Computed effective electron mass, effective hole mass and band gap for crystals of three elements

Using vdW-DF in SIESTA 5.4.2, we calculated the effective electron mass, effective hole mass and band gap of 9 crystals of three elements, and the results are listed below. The geometries come from an earlier relaxation with PBE+D3(BJ). For mean atomic mass, the formula is all that is needed, so this column is not a calculated property.

| crystal | mean atomic mass (u) | electron mass (mₑ) | hole mass (mₑ) | band gap (eV) |
|---|---|---|---|---|
| ZnB2I8 (P-3m1) | 100.20 | 0.57 | 1.23 | 0.4 |
| Zr2Hf3S10 (P-3m1) | 69.23 | 0.70 | 0.65 | 0.8 |
| WMoSe4 (P-6m2) | 99.28 | 0.55 | 0.87 | 0.9 |
| ZnSn5O6 (Cm) | 62.91 | 0.33 | 0.77 | 0.9 |
| MgSn5O6 (Cm) | 59.49 | 0.33 | 0.91 | 0.9 |
| Ga4Se3S (P3m1) | 68.48 | 0.14 | 0.27 | 1.0 |
| MgSn3O4 (Amm2) | 55.55 | 0.32 | 0.94 | 1.0 |
| CaB2I8 (P-3m1) | 97.90 | 0.38 | 1.16 | 1.3 |
| YAlO3 (R3m) | 32.78 | 0.33 | 2.12 | 2.2 |

On the whole, mean atomic mass and effective electron mass go together here: where the mean atomic mass is higher, the effective electron mass is usually larger too. Exceptions exist. For Ga4Se3S, the mean atomic mass is 68.48 u and the effective electron mass 0.14 mₑ, for YAlO3 they are 32.78 u and 0.33 mₑ, so the mean atomic mass of Ga4Se3S is higher while its effective electron mass is smaller.

Despite nearly matching mean atomic mass (69.23 u for Zr2Hf3S10, 68.48 u for Ga4Se3S), the two differ clearly in effective electron mass, with 0.70 mₑ and 0.14 mₑ. Of all entries, Zr2Hf3S10 has the largest effective electron mass at 0.70 mₑ, and Ga4Se3S has the smallest effective electron mass at 0.14 mₑ.